The following values of net spin moments per atom were calculated for 12 crystals that contain vanadium with WC, using FLEUR MaX-R8.1. Structural relaxation preceded these calculations and was carried out with r2SCAN. The column of mean atomic mass follows from composition alone.

| crystal | structure | mean atomic mass (u) | net moment per atom (μB) |
|---|---|---|---|
| HfVCo2 | P4/mmm | 86.82 | 0.76 |
| VCu3 | P6_3/mmc | 60.40 | 0.44 |
| VO2 | P4_2/mnm | 27.65 | 0.33 |
| V2CrRh5 | Amm2 | 83.55 | 0.25 |
| HfVO4 | R-3m | 48.90 | 0.17 |
| VSnO4 | Cmmm | 38.94 | 0.17 |
| HfVO4 | P4/mmm | 48.90 | 0.17 |
| Ta2VCo6Ni3 | R3m | 78.54 | 0.11 |
| Ti3VN4 | Pm-3m | 31.32 | 0.09 |
| Ti3VO8 | Cmmm | 26.88 | 0.08 |
| VBe12 | I4/mmm | 12.24 | 0.03 |
| Mg2VO3 | Immm | 24.59 | 0.00 |

In most cases, a larger net spin moment per atom goes with a higher mean atomic mass. The tendency does not hold for VO2 and Ta2VCo6Ni3. Although VO2 has the larger net spin moment per atom, 0.33 μB compared with 0.11 μB, its mean atomic mass of 27.65 u is lower than the 78.54 u of Ta2VCo6Ni3. Of the crystals listed, HfVCo2 has the largest net spin moment per atom (0.76 μB) and Mg2VO3 the smallest net spin moment per atom (0.00 μB). Averaged over the 3 crystals that contain hafnium, the net spin moment per atom is 0.37 μB, against 0.17 μB for the rest.